# Computed data for crystals of space group Pmmm: density and degree of spin polarisation near the Fermi level

The table lists the calculated density and degree of spin polarisation near the Fermi level of 18 crystals of space group Pmmm, obtained with PBEsol in VASP 6.6.1.

\begin{tabular}{lrr}
\hline
crystal & density (g/cm³) & degree of spin polarisation (\%) \\
\hline
NiGe3S4 & 4.98 & 1.22 \\
NbCoNiRu & 10.25 & 1.79 \\
Mn2Ni5Pd & 9.29 & 8.30 \\
Mn2Ni5Pt & 10.86 & 13.58 \\
Mn2CoNi4Pd & 9.37 & 16.73 \\
MnCoPdPt & 13.02 & 18.33 \\
FeCoPdRh & 10.63 & 22.09 \\
Sr2CaFeO4 & 4.69 & 29.29 \\
MnFe2Ni5 & 8.81 & 31.16 \\
Mn2NiPt & 11.43 & 31.34 \\
Ni3Pd2Pt3 & 15.25 & 42.88 \\
Co5W & 11.89 & 43.62 \\
Al3Co4Ge & 7.11 & 46.53 \\
AlCoRh & 6.74 & 53.24 \\
Ca3Ce3Sn2 & 5.79 & 53.47 \\
Fe3Ni4Pt & 10.85 & 57.67 \\
Cd4Fe4CO & 7.58 & 66.93 \\
Co2Ni4PdPt & 11.69 & 76.02 \\
\hline
\end{tabular}

Co2Ni4PdPt has the highest degree of spin polarisation near the Fermi level in the table (76.02 %), and NiGe3S4 has the lowest degree of spin polarisation near the Fermi level (1.22 %). In this set, the degree of spin polarisation near the Fermi level does not follow the density in any clear way.